**Log entry: maximum shift of a host atom, outward shift of the neighbours and defect formation energy of point defects in crystals that contain sulfur**

For 9 point defects in crystals that contain sulfur I ran PET-OMat-S calculations in UPET to get the maximum shift of a host atom, outward shift of the neighbours and defect formation energy. The values are in the table.

| crystal | crystal structure | defect | max. shift of a host atom (Å) | mean outward shift of neighbours (Å) | defect formation energy (eV) |
|---|---|---|---|---|---|
| CdZnS2 | P-4m2 | Zn-on-Cd antisite, cell of 32 atoms | 0.16 | -0.157 | -0.31 |
| ZnGaPS | R3m | P-on-S antisite, cell of 28 atoms | 0.09 | -0.075 | 1.47 |
| Hf2TiS6 | – | Hf vacancy, sheet, cell of 35 atoms | 0.10 | -0.048 | 8.62 |
| Zn5CdS6 | P3m1 | Zn vacancy (site 3 of 5), cell of 35 atoms | 0.19 | -0.022 | 3.76 |
| ZrSiS | P4/nmm | Zr vacancy, cell of 23 atoms | 0.10 | 0.000 | 4.62 |
| GdS | rock salt | Gd vacancy, cell of 31 atoms | 0.02 | 0.011 | 1.71 |
| TiS | WC type | S vacancy, cell of 35 atoms | 0.07 | 0.016 | 1.03 |
| ZnCd5Te5S | P3m1 | Cd vacancy (site 4 of 5), cell of 35 atoms | 0.32 | 0.079 | 2.46 |
| ZnIn2S4 | – | In-on-Zn antisite, sheet, cell of 28 atoms | 0.27 | 0.127 | -0.45 |

There is no clear trend linking the defect formation energy to the outward shift of the neighbours across these rows. The defect formation energy of the Hf vacancy in Hf2TiS6, 8.62 eV, is the highest defect formation energy here, while that of the In-on-Zn antisite in ZnIn2S4, -0.45 eV, is the lowest defect formation energy. Averaged over the 5 crystals that contain zinc, the defect formation energy is 1.39 eV. For the rest it is 3.99 eV. The defects here are neutral. Their energies refer to exchanging atoms with the pure elements.